Using VASP, we computed the elastic constant C33 and birefringence of 13 crystals that contain iodine at the PBEsol level. The results are listed in the table.

```
crystal	C33 (GPa)	birefringence, extraordinary less ordinary index
Cs2Mg2I3Br3 (P-6m2)	35	0.00
CsRbI2 (P4/mmm)	27	0.00
RbNaI2O8 (R-3m)	39	-0.05
K5ICl4 (R-3m)	24	-0.01
CsRbMg2I3Br3 (P-6m2)	33	-0.01
Ca2PI (P3m1)	71	-0.12
Cs2IBr (P4/mmm)	27	-0.01
Rb2Mg2I3Br3 (P-6m2)	33	0.00
Sr2BIN2 (R-3m)	73	0.09
LiIO3 (P6_3)	59	-0.13
Na2AgI3 (P-3m1)	33	-0.10
BaIF (P4/nmm)	35	-0.05
Rb2AgI3 (P-3m1)	29	-0.11
```

No systematic correlation between the elastic constant C33 and the birefringence is apparent in these data. Values of the birefringence span the interval between -0.13, found for LiIO3, and 0.09, found for Sr2BIN2.